## Density of states near the Fermi level, band gap, formation energy and volume per atom of crystals that contain selenium from calculation

For 9 crystals that contain selenium, the density of states near the Fermi level, band gap, formation energy and volume per atom given in the table were obtained from r2SCAN+D3(BJ) calculations performed with VASP 6.6.1.

| crystal | DOS within 0.2 eV of the Fermi level (states/eV per atom) | band gap (eV) | formation energy (eV/atom) | volume per atom (Å³) |
|---|---|---|---|---|
| WSe3 (ReO3 type) | 0.692 | 0.00 | 0.251 | 29.36 |
| Hf2TeSeS2 (P3m1) | 0.220 | 0.00 | -1.368 | 24.80 |
| NbAlTe2Se2 (P-6m2) | 1.074 | 0.00 | -0.471 | 23.99 |
| ReWTe2Se2 (P3m1) | 0.593 | 0.00 | -0.129 | 23.04 |
| TaSn2SeS5 (P3m1) | 0.236 | 0.00 | -0.724 | 22.24 |
| TaPt2Se4S2 (P3m1) | 0.259 | 0.00 | -0.629 | 21.22 |
| ReMo2Se3S3 (Cm) | 0.526 | 0.00 | -0.686 | 19.31 |
| TaWSeS3 (P3m1) | 0.409 | 0.00 | -1.021 | 19.30 |
| CuSe (Pmmn) | 0.442 | 0.00 | -0.066 | 17.86 |

Of all entries, WSe3 shows the largest volume per atom, 29.36 Å³, and CuSe the smallest, 17.86 Å³. The volume per atom does not follow the density of states near the Fermi level in any evident way across this set.